### Data: band gap, maximum zone-centre phonon frequency without LO shift and minimum optical phonon frequency of crystals that contain barium

Calculated band gap, maximum zone-centre phonon frequency without LO shift and minimum optical phonon frequency of 9 crystals that contain barium are given below. Method: LDA. Program: VASP.

| crystal | band gap (eV) | max. phonon at Γ, no LO shift (cm⁻¹) | min. optical phonon at Γ (cm⁻¹) |
|---|---|---|---|
| BaTiO3 (Amm2) | 1.936 | 511.24 | −61 |
| BaSrTi2O6 (Fm-3m) | 1.760 | 804.82 | −73 |
| BaMg2 (P6_3/mmc) | 0.000 | 234.81 | 50 |
| Ba2TaAlO6 (P4/mmm) | 0.809 | 717.02 | 112 |
| Ba2TaAlO6 (Fm-3m) | 3.535 | 790.41 | 143 |
| BaSrZrTiO6 (Pmm2) | 2.400 | 805.91 | 59 |
| BaLi5 (P6/mmm) | 0.000 | 339.81 | 71 |
| BaSn2PbO6 (P4/mmm) | 1.352 | 743.31 | −86 |
| BaAu5 (P6/mmm) | 0.000 | 176.67 | 51 |

BaSrTi2O6 and Ba2TaAlO6 (Fm-3m) have nearly the same maximum zone-centre phonon frequency without LO shift (804.82 cm⁻¹ and 790.41 cm⁻¹) but clearly different band gaps (1.760 eV and 3.535 eV). Maximum zone-centre phonon frequency without LO shift and band gap tend to rise together: where maximum zone-centre phonon frequency without LO shift is higher, band gap is mostly larger. One exception: BaSn2PbO6, with maximum zone-centre phonon frequency without LO shift 743.31 cm⁻¹, has a band gap of 1.352 eV, while BaTiO3, with maximum zone-centre phonon frequency without LO shift 511.24 cm⁻¹, has 1.936 eV. So BaSn2PbO6 has the higher maximum zone-centre phonon frequency without LO shift but its band gap is smaller. Of the crystals listed, 6 contain oxygen. Their mean band gap is 1.965 eV, against 0.000 eV for the others.

Negative entries in the table denote imaginary phonon frequencies. An imaginary frequency means the structure is not stable in this form.